**Elastic constant C11, elastic constant C12, elastic constant C13 and shear modulus across a set of crystals that contain oxygen**

The table below lists the elastic constant C11, elastic constant C12, elastic constant C13 and shear modulus of 11 crystals that contain oxygen, all calculated with PBE in the unnamed code. A calculation like this cannot show that a crystal can be made, and some of the crystals listed have so far existed only on paper.

```
crystal    structure  C11 (GPa)  C12 (GPa)  C13 (GPa)  shear modulus (GPa)
Ca4BiPO         I4mm      99.91      29.14       22.8                   34
InAg3O2         R-3m      45.59      34.36       45.4                    5
CO2         P4_12_12     327.89      23.32       59.2                  135
CaZnO2         P-6m2     130.21     100.93       65.0                   34
LaGaIn2O6         R3     239.72     127.41       78.8                   52
Ba2ZrSnO6     P4/mmm     268.49      77.69       79.6                   90
ZnO           P6_3mc     188.42     111.12       87.8                   41
LuInCu2O4      P-3m1     171.43      64.42       90.8                   37
MgAlInO4         R3m     240.16     118.51      106.1                   66
ScAl2GaO6         R3     367.28     161.16      110.2                  100
TiNiO3           R-3     312.35     159.25      112.6                   79
```

In most cases, the crystal with the higher elastic constant C11 also has the higher shear modulus. ScAl2GaO6 and CO2 go against this. The elastic constant C11 is higher for ScAl2GaO6 (367.28 GPa) than for CO2 (327.89 GPa), whereas the shear modulus of ScAl2GaO6, 100 GPa, is lower than that of CO2, 135 GPa. The elastic constant C11 is highest for ScAl2GaO6, at 367.28 GPa, and lowest for InAg3O2, at 45.59 GPa.